Here you will find 12 point defects in crystals that contain nickel, each with its change in volume per atom and density of states near the Fermi level. None of these values are measured. They come from PBEsol calculations run in VASP 6.6.1.

| crystal | crystal structure | defect | change in volume (%) | DOS within 0.4 eV of the Fermi level (states/eV per atom) |
|---|---|---|---|---|
| NiWP | P-62m | S-doped, cell of 27 atoms | 0.0 | 0.597 |
| Fe5CoNi2Pt2 | Pmm2 | 20% Cu | 0.1 | 0.882 |
| MnFeNi6 | P4/mmm | 8.33% Li, −2% biaxial strain in the (001) plane | 0.1 | 0.798 |
| Fe2CoNi | Pmm2 | Al-doped, cell of 24 atoms | 0.3 | 1.102 |
| MnNi6Pd | P4/mmm | 4.17% Zn | 0.7 | 1.421 |
| NiPdSi | P-62m | Zn-doped, cell of 27 atoms | 0.8 | 0.373 |
| CoNiSi4 | R-3m | Ge-doped, cell of 24 atoms | 1.0 | 0.202 |
| Co3NiSi4 | R3 | 12.5% Al | 1.1 | 0.294 |
| Al4NiPt3 | R3 | Zn-doped, cell of 32 atoms | 1.2 | 0.151 |
| AlNiCuMo | P4mm | 12.5% Ag | 1.5 | 0.564 |
| Al4NiCu3 | P4/mmm | 6.25% In | 1.9 | 0.244 |
| Al2NiCu | P4/mmm | 25% Pt | 2.9 | 0.254 |

Al2NiCu with 25% Pt has the largest change in volume per atom in the table, at 2.9 %. The smallest change in volume per atom belongs to S-doped NiWP, at 0.0 %. Across the table, a larger change in volume per atom tends to go with a lower density of states near the Fermi level. MnNi6Pd with 4.17% Zn and S-doped NiWP go against this tendency. MnNi6Pd with 4.17% Zn has the larger change in volume per atom of the two (0.7 % against 0.0 %), yet its density of states near the Fermi level (1.421 states/eV per atom) is higher than that of S-doped NiWP (0.597 states/eV per atom). The mean change in volume per atom is 2.1 % among the 3 crystals that contain copper and 0.6 % among the others.